### Shear modulus and volume per atom of crystals of space group Pm

The table below lists the shear modulus and volume per atom of 14 crystals of space group Pm, all calculated with PET-OMat-S in UPET.

```
crystal	shear modulus (GPa)	volume per atom (Å³)
CsK3Ag2Bi2	5.6	39.751
Mg4Cd4Te5Se3	13.5	32.626
Zn2Cd2Te2SeS	18.6	28.709
Al4TeSeS2	15.0	27.003
Ga4SbAs2P	36.5	24.573
Hf2TiVO8	23.6	18.750
Ni2CuAg3Sn2	16.1	16.175
Ta2WMoP4	89.0	15.465
Cr2Pd3Pt5	77.1	14.957
Ni3Pt5Si7Ge	65.0	14.372
TaNiIr2Si4	25.5	14.230
W4Si7Ge	153.3	13.882
Y2Sc5InN8	121.5	12.517
Zr2Hf2Nb2C3N3	149.7	11.947
```

On the whole, the shear modulus is lower where the volume per atom is larger, although the trend is not strict. Not every pair follows this pattern. Although Ta2WMoP4 has a larger volume per atom than TaNiIr2Si4, 15.465 Å³ versus 14.230 Å³, its shear modulus of 89.0 GPa is higher than that of TaNiIr2Si4, which is 25.5 GPa. The mean shear modulus is 15.7 GPa among the 3 crystals that contain selenium and 69.4 GPa among the remaining ones.